For 15 crystals of space group Pm-3m we list here the entropy at 298 K and density, which were obtained from calculations with PBEsol, carried out in VASP.

```
crystal   entropy at 298 K (J/(K·mol of atoms))  density (g/cm³)
ZrTa3C4                                      19            12.49
CaPb3Se4                                     47             7.30
La4SeS3                                      35             6.03
La4P3Se                                      35             5.64
Mg3PbSe4                                     39             5.41
LaSc3As4                                     33             5.33
Y4SeS3                                       32             5.24
Ba4TeSe3                                     47             5.13
Y4P3S                                        28             4.63
BaSr3S4                                      36             3.90
KNa3I4                                       51             3.58
Li8Te3S                                      28             3.19
BaCa3S4                                      33             3.17
KNa3F4                                       31             2.64
RbK3Cl4                                      43             2.25
```

No clear connection between the density and the entropy at 298 K can be made out in this table. Among these crystals the entropy at 298 K is highest for KNa3I4, at 51 J/(K·mol of atoms), and lowest for ZrTa3C4, at 19 J/(K·mol of atoms).